For 18 crystals that contain titanium, the table gives maximum zone-centre phonon frequency without LO shift, volume per atom and transverse speed of sound. The values come from PET-OMAD-S calculations that I run in UPET. These calculations do not show whether all of these crystals can be made, and some of them exist only on paper.

| crystal | structure | max. phonon at Γ, no LO shift (cm⁻¹) | volume per atom (Å³) | transverse speed of sound (km/s) |
|---|---|---|---|---|
| TiTa2W3 | P2/m | 233.86 | 16.24 | 1.823 |
| TiNbMo2 | Cmmm | 237.64 | 15.84 | 2.351 |
| Ti2TaRu3 | Cmmm | 310.28 | 14.61 | 2.885 |
| LiTiAg2 | Heusler | 368.63 | 15.82 | 1.975 |
| ZrTi7Si8 | Pmmm | 382.20 | 14.53 | 3.197 |
| HfTiS4 | Pc | 397.60 | 18.48 | 2.660 |
| TiWSiGe | Pmm2 | 402.45 | 14.85 | 2.687 |
| ZrTiMo2Si8 | Pm | 432.24 | 14.38 | 3.588 |
| Ti5AlSb2 | I4/mcm | 446.36 | 17.35 | 3.164 |
| Ti2PtMoSi4 | Pm | 476.53 | 14.34 | 2.767 |
| HfTiN2 | Pmmn | 580.21 | 10.42 | 3.871 |
| ZrHfTiN3 | Imm2 | 582.93 | 10.88 | 3.929 |
| Ti2MoN3 | P-3m1 | 589.14 | 9.46 | 4.227 |
| ZrHfTi2N2 | Amm2 | 594.45 | 13.68 | 3.911 |
| HfTiC2 | I4_1/amd | 632.63 | 11.15 | 4.115 |
| Ti4V3N7 | C2/m | 633.79 | 8.93 | 4.962 |
| HfTi3C2N2 | Pmm2 | 700.16 | 10.20 | 4.804 |
| TiH2 | I4/mmm | 1334.53 | 6.95 | 2.162 |

Ti4V3N7 has the highest transverse speed of sound in the table, 4.962 km/s, and TiTa2W3 the lowest, 1.823 km/s. The maximum zone-centre phonon frequency without LO shift and the transverse speed of sound mostly go together. A higher maximum zone-centre phonon frequency without LO shift usually comes with a higher transverse speed of sound. Compare TiH2 with ZrTiMo2Si8. The maximum zone-centre phonon frequency without LO shift is 1334.53 cm⁻¹ for TiH2 and 432.24 cm⁻¹ for ZrTiMo2Si8. The transverse speed of sound is 2.162 km/s and 3.588 km/s. So TiH2 has the higher maximum zone-centre phonon frequency without LO shift and yet the lower transverse speed of sound. Of the crystals in the table, 6 contain nitrogen. Their mean transverse speed of sound is 4.284 km/s, against 2.781 km/s for the others.